Computed minimum direct gaps of crystals of space group Pmm2

This table holds the minimum direct gaps that I calculated for 9 crystals of space group Pmm2. The calculations were done with PBE in ABINIT 10.8.3. Unlike the other values, the mean atomic mass follows from the formula alone.

| crystal | minimum direct gap (eV) | mean atomic mass (u) |
|---|---|---|
| SrHf2PbO6 | 3.358 | 74.8 |
| SrZr2PbO6 | 3.354 | 57.3 |
| LiTi2BiO6 | 3.159 | 40.8 |
| SrTi2PbO6 | 2.905 | 48.7 |
| TiSnPb2O6 | 1.924 | 67.7 |
| AlGa3P4 | 1.702 | 45.0 |
| Y2ScAlN4 | 1.389 | 38.2 |
| Al2GaInN4 | 1.211 | 36.8 |
| YSc6InN8 | 0.356 | 36.6 |

Sorting by minimum direct gap shows a tendency: the crystals with a larger minimum direct gap mostly have a higher mean atomic mass. This does not hold for LiTi2BiO6 and TiSnPb2O6. Although LiTi2BiO6 has the larger minimum direct gap (3.159 eV against 1.924 eV), its mean atomic mass of 40.8 u is lower than that of TiSnPb2O6, 67.7 u. I separated the 5 crystals that contain oxygen from the rest. Their mean minimum direct gap is 2.940 eV, that of the rest 1.165 eV. SrHf2PbO6 and SrZr2PbO6 have nearly the same minimum direct gap (3.358 eV and 3.354 eV), but clearly different mean atomic masses: 74.8 u and 57.3 u.

I note that calculations like these cannot tell which of the crystals can be made. Some of them exist only on paper.